We compute the net spin moments per atom of 11 crystals that contain oxygen with PBE+U, using GPAW, and collect the results in the table. A relaxation with PBEsol precedes these calculations and fixes the structures. We derive the mean atomic mass from the formula, not from the calculations.

```
crystal,structure,net moment per atom (μB),mean atomic mass (u)
Ba2FeMoO6,Fm-3m,0.4,52.24
Mg2Cd3Co3O8,Pm,0.6,43.16
ZrHfV2O8,C222,0.2,41.63
ZnCuO2,P-4m2,0.2,40.23
LaSc2FeO6,I-42m,0.5,38.07
Sr2TiMnO6,P4/mmm,0.3,37.40
FeNiO2,C2/m,0.0,36.63
GaFeO3,R3c,1.0,34.71
NbVO4,I4_1md,0.3,34.64
Fe2O3,R-3c,2.0,31.94
CoP2O6,P4_2/mnm,0.3,24.10
```

Of all entries, Fe2O3 has the largest net spin moment per atom, at 2.0 μB, and FeNiO2 has the smallest, at 0.0 μB. We find no clear link between the mean atomic mass and the net spin moment per atom in this set.

The calculations do not tell whether each of these crystals can actually be made. Some of them exist only on paper.